## Volume per atom and density across crystals that contain tantalum

The numbers in this table are calculated, not measured: volume per atom and density for 14 crystals that contain tantalum, from CHGNet 0.3.0 runs in the chgnet package.

```
crystal	structure	volume per atom (Å³)	density (g/cm³)
Ti2TaNbO8	C2/m	11.49	5.99
TaAl3	I4/mmm	16.03	6.78
Ba2LaTaO6	C2/m	16.60	6.91
Ta4MnS8	P6_3/mmc	19.00	6.96
TaSiC2	Pm	12.17	7.95
TaGe	zinc blende	25.92	8.12
Ta3VO8	P2/m	12.20	8.19
LaTaO4	R-3m	12.67	8.38
TiTaC2	R-3m	10.77	9.74
TiTa2C3	C2/m	10.95	11.26
HfTiTaN3	P-3m1	10.70	11.62
TaB2	P6/mmm	9.29	12.07
Ta2NbW2C5	R-3m	11.04	13.27
Ta4NbN5	Amm2	10.95	13.45
```

Ta4NbN5 comes out with the highest density, 13.45 g/cm³. The lowest density belongs to Ti2TaNbO8, at 5.99 g/cm³. In most cases the crystal with the higher density has the smaller volume per atom.

Not every pair follows it. For TaGe the density is 8.12 g/cm³ and for Ti2TaNbO8 it is 5.99 g/cm³, but the volume per atom of TaGe (25.92 Å³) is larger than that of Ti2TaNbO8 (11.49 Å³). The higher density of TaGe comes from heavier atoms: 127 u on average for TaGe, 41 u for Ti2TaNbO8. That outweighs its larger volume per atom, since density is mean atomic mass over volume per atom. A close match in density doesn't mean a close volume per atom. Compare TaGe (8.12 g/cm³, 25.92 Å³) with Ta3VO8 (8.19 g/cm³, 12.20 Å³).